For 19 crystals that contain iridium, we calculated the mean nearest-neighbour distance and formation energy with PBE, running VASP. Here is what came out.

```
crystal	structure	mean nearest-neighbour distance (Å)	formation energy (eV/atom)
VIrO4	P-42_1m	1.90	-1.5912
HfIrRu2O8	C2/m	1.99	-1.5322
CoIr2RuSi8	P2/m	2.37	-0.4171
NiIrSiGe	P2_1/m	2.38	-0.4715
NiPt2IrSi4	Pm	2.40	-0.6473
CoIr2Si6	I4/mmm	2.40	-0.4787
PtIrSi2	P2_1/m	2.42	-0.7353
Pt2Ir2SiGe3	Pm	2.47	-0.4909
Pt2IrMo3Si3	P3m1	2.50	-0.1752
VNiIr2Si4	P4/mmm	2.52	-0.3402
LaIrSi3	I4mm	2.55	-0.8578
NiCu2Ir	Pmm2	2.57	0.0839
CuPdIr4	P4/mmm	2.59	0.7408
CuIr	Cmmm	2.60	0.1789
MnIr	P4/mmm	2.63	-0.2504
IrRu	WC type	2.69	-0.0341
Sr2Zr2GaIr4	C2/m	2.71	-0.4734
IrSn	NiAs type	2.73	-0.2162
In2Ir	Fddd	2.76	-0.1586
```

As a rough rule here, the larger the mean nearest-neighbour distance, the higher the formation energy. The trend does not hold for LaIrSi3 compared with CoIr2RuSi8. With 2.55 Å against 2.37 Å, LaIrSi3 has the larger mean nearest-neighbour distance, but its formation energy of -0.8578 eV/atom is lower than that of CoIr2RuSi8, which is -0.4171 eV/atom.